# Crystals of three elements: elastic constant C12 and formation energy

The elastic constant C12 and formation energy shown here for 8 crystals of three elements are calculated values. GPAW 26.7.0 was used, with PBEsol+D3(BJ) as the method.

| crystal | structure | C12 (GPa) | formation energy (eV/atom) |
|---|---|---|---|
| GaBP2 | P3m1 | 55.33 | -0.10 |
| GaBP2 | R3m | 53.65 | -0.11 |
| TlCuS2 | P-4m2 | 45.02 | -0.31 |
| CsSnAs | P6_3mc | 21.73 | -0.43 |
| Al3AsP2 | P3m1 | 57.45 | -0.46 |
| MgZnSe2 | P-6m2 | 74.31 | -0.77 |
| LiICl2 | R-3m | 49.93 | -0.96 |
| NaCdF3 | cubic perovskite | 33.94 | -2.20 |

In this table, formation energy and elastic constant C12 do not appear to be related in any clear way. The highest elastic constant C12 in the table is found for MgZnSe2 (74.31 GPa), the lowest for CsSnAs (21.73 GPa).